### Young's modulus, transverse speed of sound and bulk modulus of crystals that contain aluminium

For 10 crystals that contain aluminium I calculated the Young's modulus, transverse speed of sound and bulk modulus with PET-MAD-S 1.6, running the calculations in UPET 0.3.1. The table lists the results. The mean atomic mass follows from the chemical formula alone, so it is not a computed result.

| crystal | Young's modulus (GPa) | mean atomic mass (u) | transverse speed of sound (km/s) | bulk modulus (GPa) |
|---|---|---|---|---|
| Al2CS (R3m) | 165 | 25 | 5.057 | 98 |
| Ti4AlInN2 (P-6m2) | 251 | 45 | 4.386 | 138 |
| YAlN2 (P3m1) | 116 | 36 | 3.189 | 138 |
| Al4CuW (I4/mmm) | 138 | 59 | 3.105 | 103 |
| Al3In4P7 (R3m) | 93 | 54 | 3.079 | 71 |
| CaAl4PbS8 (P422) | 63 | 44 | 2.791 | 42 |
| Al3Sb2As (Imm2) | 80 | 67 | 2.791 | 55 |
| Mg6AlSn (P-6m2) | 53 | 36 | 2.679 | 44 |
| AlPd (CsCl type) | 147 | 67 | 2.660 | 149 |
| AlIn2SbP2 (P-3m1) | 68 | 73 | 2.112 | 71 |

On the whole, a higher Young's modulus goes with a higher transverse speed of sound in this table. AlPd has a higher Young's modulus than Al3In4P7 (147 GPa against 93 GPa), yet its transverse speed of sound is lower (2.660 km/s against 3.079 km/s). AlIn2SbP2 and Mg6AlSn also go against the tendency. AlIn2SbP2 has the higher Young's modulus (68 GPa against 53 GPa), yet its transverse speed of sound of 2.112 km/s is lower than that of Mg6AlSn, which is 2.679 km/s.